Computed mean nearest-neighbour distance, minimum optical phonon frequency and maximum zone-centre phonon frequency without LO shift for a set of crystals of three elements

For 14 crystals of three elements we collect here the mean nearest-neighbour distance, minimum optical phonon frequency and maximum zone-centre phonon frequency without LO shift, obtained from calculations with PET-OMat-S in UPET 0.3.1.

```
crystal	structure	mean nearest-neighbour distance (Å)	min. optical phonon at Γ (cm⁻¹)	max. phonon at Γ, no LO shift (cm⁻¹)
NaLiSi2	C2/c	2.512	22	546.51
Al6Pt3Rh	P3m1	2.526	67	349.45
CrRu3Si4	R3	2.377	146	433.95
FeCoB2	Amm2	1.968	219	697.25
ZnAg2Ge	F-43m	2.839	59	120.89
ZrHf3N4	Imm2	2.269	123	629.68
CoPdB	Ima2	2.127	-111	460.94
Zr2FeCu3	R-3m	2.610	88	310.45
Cd5HgSe6	P3m1	2.691	20	182.58
In5B2N7	R3m	1.912	-253	1169.18
Sc5C3N	P6_3mc	2.149	54	619.17
Ti5C2N3	P-6m2	2.166	66	664.52
Hf3VO8	P-4m2	2.036	-82	680.34
Ba2SnO4	I4/mmm	2.262	84	555.62
```

On the whole, the maximum zone-centre phonon frequency without LO shift is lower in crystals whose mean nearest-neighbour distance is larger, although not in every case. The tendency breaks down for ZrHf3N4 and CoPdB: ZrHf3N4 has the larger mean nearest-neighbour distance of the two (2.269 Å against 2.127 Å), yet its maximum zone-centre phonon frequency without LO shift (629.68 cm⁻¹) is higher than that of CoPdB (460.94 cm⁻¹). Of the crystals in the table, In5B2N7 has the highest maximum zone-centre phonon frequency without LO shift, at 1169.18 cm⁻¹, and ZnAg2Ge the lowest, at 120.89 cm⁻¹.

Readers new to such tables should know that negative entries stand for imaginary frequencies. An imaginary frequency means the structure is not stable in the form given.